This entry gives the calculated minimum direct gap and ionisation energy for 8 films that contain fluorine, obtained with HSE06@PBE in GPAW. The calculations use crystal structures relaxed beforehand with another method, r2SCAN.

| crystal | crystal structure | film | minimum direct gap (eV) | ionisation energy (eV) |
|---|---|---|---|---|
| CaZnBiF(100) | P4/nmm | 8.4 Å | 0.6 | 2.9 |
| SrAgSF(100) | P4/nmm | 4.0 Å | 2.3 | 5.4 |
| PbF2(001) | Pnma | 7.6 Å | 5.8 | 7.4 |
| SrF2(110) | fluorite | 4.1 Å | 7.8 | 8.8 |
| LiF(110) | rock salt | 12.9 Å | 8.0 | 9.0 |
| Cs2SiF6(110) | Fm-3m | 12.5 Å | 8.5 | 9.5 |
| ZnF2(001) | rutile | 4.7 Å | 6.4 | 9.7 |
| NaBF4(001) | Cmcm | 6.9 Å | 10.2 | 11.1 |

The ionisation energy and the minimum direct gap mostly rise together: a higher ionisation energy usually comes with a larger minimum direct gap. ZnF2(001) runs against this trend. Its ionisation energy is higher than that of LiF(110) (9.7 eV against 9.0 eV), yet its minimum direct gap is smaller (6.4 eV against 8.0 eV). Of all entries, NaBF4(001) has the largest minimum direct gap (10.2 eV) and CaZnBiF(100) the smallest minimum direct gap (0.6 eV).